Here we collect calculated Debye temperature, elastic constant C11, formation energy and bulk modulus for 18 crystals of space group Pm-3. The calculations used PBEsol and were run in the unnamed code.

| crystal | elastic Debye temperature (K) | C11 (GPa) | formation energy (eV/atom) | bulk modulus (GPa) |
|---|---|---|---|---|
| Ta7Ir | 299 | 395.13 | -0.223 | 233.07 |
| V6CoRh | 553 | 435.65 | -0.272 | 233.01 |
| AgPtMo6 | 359 | 486.48 | 0.112 | 266.85 |
| Ta6RhIr | 350 | 504.90 | -0.402 | 252.18 |
| CuPtMo6 | 421 | 507.61 | -0.006 | 273.51 |
| V6AlSn | 264 | 232.77 | -0.116 | 172.84 |
| V6SiSn | 430 | 285.25 | -0.292 | 190.15 |
| IrMo7 | 441 | 538.69 | -0.025 | 290.41 |
| TaW7 | 339 | 593.29 | 0.104 | 300.76 |
| PtIrMo6 | 372 | 532.90 | -0.103 | 297.42 |
| V6SnSb | 404 | 317.74 | -0.195 | 184.50 |
| IrW7 | 370 | 634.19 | 0.014 | 327.76 |
| PtRhMo6 | 392 | 522.86 | -0.064 | 287.84 |
| Ti6AlNi | 371 | 210.71 | -0.218 | 128.61 |
| Ta6AlNi | 320 | 380.28 | -0.074 | 202.21 |
| V6GeSn | 355 | 266.78 | -0.237 | 186.80 |
| Nb6CoRh | 413 | 399.03 | -0.170 | 213.18 |
| RhIrW6 | 358 | 628.85 | 0.011 | 326.67 |

Crystals with a higher bulk modulus mostly have a higher elastic constant C11 as well, though this is a tendency and not a strict rule. Compare Ta7Ir with V6CoRh. Although Ta7Ir has the higher bulk modulus (233.07 GPa versus 233.01 GPa), its elastic constant C11 of 395.13 GPa is lower than the 435.65 GPa of V6CoRh. The mean elastic constant C11 is 618.78 GPa for the 3 crystals that contain tungsten and 401.12 GPa for all others. Looking at the elastic constant C11 column, the largest value is 634.19 GPa for IrW7 and the smallest is 210.71 GPa for Ti6AlNi.